Change in volume per atom, substitution energy and distance to the site's neighbours of mercury-doped crystals

Take 8 mercury-doped crystals. Their change in volume per atom, substitution energy and distance to the site's neighbours were worked out with r2SCAN in the unnamed plane-wave code, and that is what the table shows.

| crystal | crystal structure | defect | change in volume (%) | substitution energy (eV) | mean distance to neighbours (Å) |
|---|---|---|---|---|---|
| Al2Ga3InN6 | P-4m2 | Hg-doped, cell of 48 atoms | 0.32 | 3.35 | 2.23 |
| Ga2S3 | Cc | Hg-doped, cell of 40 atoms | 0.96 | 2.60 | 2.53 |
| Ga2SeS2 | I4_1md | Hg-doped, cell of 30 atoms | 1.84 | 2.57 | 2.59 |
| AlGa3In2As6 | P3m1 | Hg-doped, cell of 48 atoms | 0.71 | 2.01 | 2.62 |
| GaCuSe2 | I-42d | Hg-doped, cell of 32 atoms | 1.46 | 1.49 | 2.62 |
| TiAl2 | I4_1/amd | Hg-doped, cell of 24 atoms | 1.34 | 0.93 | 2.85 |
| ZnTe | wurtzite | Hg-doped, cell of 36 atoms | 1.22 | 0.83 | 2.81 |
| Mg2AgPd | Cmmm | Hg-doped, +1.2% biaxial strain in the (110) plane, cell of 32 atoms | 0.42 | -0.16 | 3.08 |

- If you run down the column, Hg-doped Al2Ga3InN6 has the highest substitution energy at 3.35 eV, and Hg-doped Mg2AgPd has the lowest at -0.16 eV.
- Looking across the table, a larger distance to the site's neighbours tends to come with a lower substitution energy.
- An exception is Hg-doped TiAl2: its distance to the site's neighbours is larger than that of Hg-doped ZnTe (2.85 Å against 2.81 Å), yet its substitution energy is higher (0.93 eV against 0.83 eV).
- Averaged over the 5 crystals that contain gallium, the substitution energy is 2.40 eV. For the remaining ones it is 0.53 eV.

We treat the defects as neutral, and the energies refer to exchanging atoms with the pure elements.